Point defects in crystals that contain sulfur: maximum atomic spin moment and gap between filled and empty levels

Below are 13 point defects in crystals that contain sulfur with their maximum atomic spin moment and gap between filled and empty levels. All values come from LDA calculations run in CP2K. The crystal structures were relaxed beforehand with r2SCAN+D3(BJ).

| crystal | crystal structure | defect | max. spin moment of an atom (μB) | gap between filled and empty levels (eV) |
|---|---|---|---|---|
| MoSeS | P-3m1 | Se vacancy, cell of 23 atoms | 0.000 | 0.000 |
| Sn2SeS3 | P3m1 | As-doped, cell of 36 atoms | 0.499 | 0.000 |
| TiSnSeS3 | P3m1 | Ti-on-Sn antisite (next to 6 S), cell of 36 atoms | 0.000 | 0.000 |
| Mo4SeS7 | P3m1 | Mo vacancy (site 4 of 4), cell of 35 atoms | 0.000 | 0.000 |
| Mo4Te3Se4S | P3m1 | S vacancy, cell of 47 atoms | 0.000 | 0.000 |
| GeS2 | Ibam | Bi-doped, cell of 36 atoms | 0.221 | 0.030 |
| Al4Se3S | Cm | Al-on-S antisite, cell of 32 atoms | 0.269 | 0.039 |
| BiSI | Pnma | Te-doped, cell of 24 atoms | 0.749 | 0.140 |
| Ga2SeS | P-6m2 | S-on-Ga antisite (next to 1 Ga and 3 Se), cell of 32 atoms | 0.504 | 0.156 |
| Sn4SeS7 | P3m1 | P-doped, cell of 36 atoms | 0.556 | 0.168 |
| Cu2SO4 | Fddd | S-on-Cu antisite, cell of 28 atoms | 0.339 | 0.172 |
| Sb2S3 | Pnma | Si-doped, cell of 40 atoms | 0.532 | 0.311 |
| SiS2 | Ibam | V-doped, cell of 36 atoms | 1.111 | 0.577 |

Crystals that contain molybdenum (3 of them) average 0.000 μB in maximum atomic spin moment, compared with 0.478 μB for the remaining entries. Sorting by gap between filled and empty levels roughly sorts by maximum atomic spin moment too: a larger gap between filled and empty levels mostly goes with a larger maximum atomic spin moment.

Compare Bi-doped GeS2 and As-doped Sn2SeS3: the gap between filled and empty levels of Bi-doped GeS2 is larger (0.030 eV against 0.000 eV), while its maximum atomic spin moment of 0.221 μB is smaller than the 0.499 μB of As-doped Sn2SeS3. The S-on-Cu antisite in Cu2SO4 and Te-doped BiSI also go against the trend: the S-on-Cu antisite in Cu2SO4 has the larger gap between filled and empty levels (0.172 eV against 0.140 eV), yet its maximum atomic spin moment is smaller than that of Te-doped BiSI (0.339 μB against 0.749 μB).